# Films that contain tellurium compared by electron affinity, minimum direct gap, mean nearest-neighbour distance and ionisation energy

Here 11 films that contain tellurium are set side by side by their electron affinity, minimum direct gap, mean nearest-neighbour distance and ionisation energy. Every value was computed with PBE using VASP 6.6.1.

```
crystal             crystal structure    film  electron affinity (eV)  minimum direct gap (eV)  mean nearest-neighbour distance (Å)  ionisation energy (eV)
TeO3(11-20)                      R-3c   7.6 Å                   8.157                      0.4                               1.9025                   8.561
Sb2Te2Se(010)                      Pm  10.5 Å                   4.546                      0.3                               2.8003                   4.862
AgInTe2(11-20)                    R3m   7.0 Å                   4.479                      0.6                               2.7588                   5.020
Pb3TeSe2(010)                    C2/m  20.2 Å                   4.247                      0.5                               3.0300                   4.667
MgCd4TeS4(100)                  I-4m2   6.4 Å                   4.041                      1.1                               2.5266                   5.120
GaAuTe2(11-20)                    R3m   4.5 Å                   3.839                      1.5                               2.6245                   5.382
Zn2TeSe(11-20)                   P3m1   8.4 Å                   3.697                      1.8                               2.4838                   5.542
Zn2BeHg2Te5(11-20)                R3m   4.4 Å                   3.573                      1.8                               2.5920                   5.352
CdTe(10-10)                    P3_221  13.3 Å                   3.520                      1.1                               2.7733                   4.568
Mg4TeSe3(11-20)                   R3m   4.3 Å                   3.247                      3.0                               2.5406                   6.140
Ca4TeCI2(010)                    C2/m   8.3 Å                   2.257                      0.9                               2.6616                   3.187
```

In most cases, the crystals with the larger mean nearest-neighbour distance turn out to be the ones with the lower ionisation energy. The comparison between Sb2Te2Se(010) and Ca4TeCI2(010) breaks the pattern. The mean nearest-neighbour distance is 2.8003 Å for Sb2Te2Se(010) and 2.6616 Å for Ca4TeCI2(010), but the ionisation energy of Sb2Te2Se(010), 4.862 eV, is higher than the 3.187 eV found for Ca4TeCI2(010). Likewise, the mean nearest-neighbour distance of GaAuTe2(11-20) is larger than that of MgCd4TeS4(100), 2.6245 Å against 2.5266 Å, and still its ionisation energy is higher, with 5.382 eV for GaAuTe2(11-20) compared with 5.120 eV for MgCd4TeS4(100). TeO3(11-20) has the smallest mean nearest-neighbour distance in the table (1.9025 Å), and Pb3TeSe2(010) the largest (3.0300 Å).